Results for crystals of space group I-4m2: elastic constant C13, transverse speed of sound and volume per atom

The table lists elastic constant C13, transverse speed of sound and volume per atom for 12 crystals of space group I-4m2, calculated with SevenNet-0+D3(BJ) in SevenNet.

| crystal | C13 (GPa) | transverse speed of sound (km/s) | volume per atom (Å³) |
|---|---|---|---|
| CdHg4Te5 | 37.2 | 0.99 | 35.2 |
| In3As2P | 44.5 | 2.02 | 27.3 |
| CdHg4S5 | 51.9 | 1.09 | 25.9 |
| Be4CdSe5 | 53.6 | 2.31 | 18.8 |
| Al3As2P | 67.6 | 3.16 | 21.9 |
| Sc2AsPO8 | 110.6 | 4.10 | 11.2 |
| Hf2SiSnO8 | 126.7 | 2.99 | 12.0 |
| ZrHfGe2O8 | 129.2 | 3.58 | 11.9 |
| ScTaGe2O8 | 137.8 | 3.62 | 11.4 |
| HfSi2SnO8 | 142.7 | 3.95 | 10.9 |
| ScTaSiGeO8 | 143.4 | 3.89 | 10.9 |
| ScTaSi2O8 | 147.0 | 4.24 | 10.5 |

With 147.0 GPa, ScTaSi2O8 tops the table in elastic constant C13. At the bottom is CdHg4Te5, with 37.2 GPa. Broadly, a crystal with a larger volume per atom has a lower elastic constant C13.

Compared with Sc2AsPO8, ZrHfGe2O8 has a larger volume per atom (11.9 Å³, 11.2 Å³) and still a higher elastic constant C13 (129.2 GPa, 110.6 GPa). Crystals that contain oxygen (7 in all) average 133.9 GPa in elastic constant C13, against 51.0 GPa for the remaining ones.